Crystals of four elements: maximum atomic spin moment and formation energy

The table lists the maximum atomic spin moment and formation energy of 16 crystals of four elements, calculated with PBEsol in GPAW 26.7.0. The mean atomic mass is not a calculated result but follows from the formula.

\begin{tabular}{lrrr}
\hline
crystal & mean atomic mass (u) & max. spin moment of an atom (μB) & formation energy (eV/atom) \\
\hline
SrMnCO2 (Pmmm) & 37.3 & 1.791 & -1.003 \\
NbV4MoC6 (P-6m2) & 38.7 & 0.120 & -0.134 \\
Ti2TaRuO8 (Immm) & 42.1 & 0.587 & -2.542 \\
MgCoAsCl (P3m1) & 48.4 & 1.683 & -0.037 \\
MnAl4NiRu2 (Cmmm) & 53.0 & 1.977 & -0.551 \\
La2VCuS6 (Fm-3m) & 58.5 & 0.705 & -1.203 \\
LuFe6Si3Ge3 (P-6m2) & 62.5 & 1.174 & -0.482 \\
Hf2TiVN4 (Cmmm) & 64.0 & 1.141 & -1.653 \\
CrFeCoAg (F-43m) & 68.7 & 2.807 & 0.569 \\
RbKCuBr4 (I-4m2) & 72.5 & 0.414 & -1.133 \\
MnCo5NiPt (Immm) & 75.4 & 2.760 & 0.034 \\
MnCo4W3P4 (Pm) & 80.5 & 2.432 & -0.561 \\
Mn4AlPd2Bi (Cm) & 83.6 & 3.337 & 0.085 \\
Ta3Co3SiGe2 (P-62m) & 99.2 & 0.332 & -0.494 \\
MnAg2GeTe4 (I-42m) & 106.7 & 3.849 & 0.179 \\
CaMn2CdBi4 (Pmm2) & 137.3 & 3.468 & 0.022 \\
\hline
\end{tabular}

The formation energy and the maximum atomic spin moment broadly move together: crystals with a higher formation energy generally have a larger maximum atomic spin moment. NbV4MoC6 and SrMnCO2 run against this: NbV4MoC6 has the higher formation energy (-0.134 eV/atom against -1.003 eV/atom), yet its maximum atomic spin moment is smaller, 0.120 μB against 1.791 μB. Another exception is Ta3Co3SiGe2. Although it has a higher formation energy than Hf2TiVN4 (-0.494 eV/atom compared with -1.653 eV/atom), its maximum atomic spin moment of 0.332 μB is smaller than the 1.141 μB found for Hf2TiVN4. CrFeCoAg has the highest formation energy (0.569 eV/atom), while Ti2TaRuO8 has the lowest formation energy (-2.542 eV/atom).